Formation energy and mean nearest-neighbour distance for crystals that contain mercury

Calculated values of formation energy and mean nearest-neighbour distance for 11 crystals that contain mercury follow. Method: PBEsol. Program: VASP.

```
crystal             formation energy (eV/atom)  mean nearest-neighbour distance (Å)
Zn3Hg2TeS4 (R3m)                         -0.45                                2.405
ZnCd2Hg2Se5 (Imm2)                       -0.42                                2.589
Al4FeHgO8 (F-43m)                        -2.36                                1.949
Hg2Pb2Te3Se (Fmm2)                       -0.11                                2.809
MgCdHgO3 (Cmc2_1)                        -1.31                                2.057
Hg3Sn (C2/m)                              0.00                                3.049
ZnCdHg10Te12 (P1)                        -0.13                                2.727
KHg2 (Imma)                              -0.27                                3.173
Zn2HgTe2Se (P3m1)                        -0.34                                2.578
Zn2Hg2TeSe3 (Pm)                         -0.36                                2.545
LuCuHgAs2 (P3m1)                         -0.47                                2.597
```

Crystals with a higher formation energy mostly have a larger mean nearest-neighbour distance. Zn2Hg2TeSe3 and LuCuHgAs2 run against the tendency. Zn2Hg2TeSe3 has the higher formation energy, -0.36 eV/atom against -0.47 eV/atom, yet the smaller mean nearest-neighbour distance, 2.545 Å against 2.597 Å. Of these crystals, Hg3Sn has the highest formation energy, at 0.00 eV/atom, and Al4FeHgO8 the lowest formation energy, at -2.36 eV/atom.